For this comparison I took 14 crystals of three elements and calculated their density, volume per atom and minimum direct gap with B3PW91, using VASP 6.6.1. No calculation lies behind the mean atomic mass. The formula fixes it.

```
crystal         structure  mean atomic mass (u)  density (g/cm³)  volume per atom (Å³)  minimum direct gap (eV)
Cd2PbS3             P-3m1                  88.0              6.5                22.424                     2.30
Mg2PbS3             P-3m1                  58.7              4.7                20.558                     2.99
MgHfN2               R-3m                  57.7              8.6                11.152                     3.91
YAgO2                R-3m                  57.2              5.7                16.579                     4.79
SiPbO3   cubic perovskite                  56.7              9.2                10.233                     4.69
MgSiAs2             I-42d                  50.6              3.6                23.513                     2.28
ScAgO2               R-3m                  46.2              5.5                13.978                     4.55
HfSiO4           I4_1/amd                  45.1              7.0                10.719                     7.84
BaSiO3   cubic perovskite                  42.7              6.5                10.863                     3.47
MgZrN2               R-3m                  35.9              5.2                11.434                     3.62
SrSiO3   cubic perovskite                  32.7              5.5                 9.830                     5.60
MgGeN2              I-42d                  31.2              4.4                11.744                     4.31
B2AsN               P-4m2                  27.6              4.8                 9.493                     1.23
MgTiN2               R-3m                  25.0              4.3                 9.727                     2.91
```

If I sort the table by volume per atom, MgSiAs2 comes out on top at 23.513 Å³ and B2AsN at the bottom at 9.493 Å³. I see a general tendency for the mean atomic mass to be higher when the volume per atom is larger. It is a tendency, not a law. The tendency does not hold for MgGeN2 compared with SiPbO3. Although the volume per atom of MgGeN2 is larger (11.744 Å³ against 10.233 Å³), its mean atomic mass, 31.2 u, is lower than the 56.7 u of SiPbO3.